For 15 crystals that contain magnesium we calculated the density of states near the Fermi level and Fermi velocity with PBE, running FLEUR, and the results are summarised below. The crystal structures had been relaxed beforehand with PBEsol. The mean atomic mass is not a calculated result but follows from the formula.

```
crystal,DOS within 0.2 eV of the Fermi level (states/eV per atom),mean atomic mass (u),mean Fermi velocity (×10⁵ m/s)
MgZn2Au (Heusler),0.19,88,13.975
Mg2AgAu (Heusler),0.27,88,12.788
MgZn2Ag (Heusler),0.24,66,12.686
MgZn2Cu (Heusler),0.23,55,12.345
MgAl2 (CdI2 type),0.36,26,11.577
MgCdAgSn (F-43m),0.47,91,10.609
Li2MgTl (Heusler),0.31,61,10.218
MgInAgSn (F-43m),0.37,91,8.918
MgB2 (P6/mmm),0.23,15,8.364
MgRh (CsCl type),0.59,64,6.215
Mg3Sc (Cu3Au type),0.90,29,4.320
MgZrZnRu (F-43m),0.66,70,4.183
MgZrInRu (P4mm),0.52,83,4.148
MgZrAlRu (F-43m),0.74,61,3.404
Mg2ScTa (Pmm2),0.97,69,2.885
```

MgZn2Au has the highest Fermi velocity in the table (13.975 ×10⁵ m/s), and Mg2ScTa the lowest Fermi velocity (2.885 ×10⁵ m/s). In most cases a crystal with a higher Fermi velocity has a lower density of states near the Fermi level. Not every pair fits. MgAl2 has a Fermi velocity of 11.577 ×10⁵ m/s and MgB2 one of 8.364 ×10⁵ m/s, yet the density of states near the Fermi level of MgAl2 (0.36 states/eV per atom) is higher than that of MgB2 (0.23 states/eV per atom). A second case of this kind involves Mg2AgAu and MgZn2Cu: with a Fermi velocity of 12.788 ×10⁵ m/s against 12.345 ×10⁵ m/s, Mg2AgAu has the higher Fermi velocity of the two, but a density of states near the Fermi level of 0.27 states/eV per atom, which is higher than the 0.23 states/eV per atom found for MgZn2Cu. Down the group the Fermi velocity climbs steadily: MgZn2Cu 12.345 ×10⁵ m/s, MgZn2Ag 12.686 ×10⁵ m/s, MgZn2Au 13.975 ×10⁵ m/s.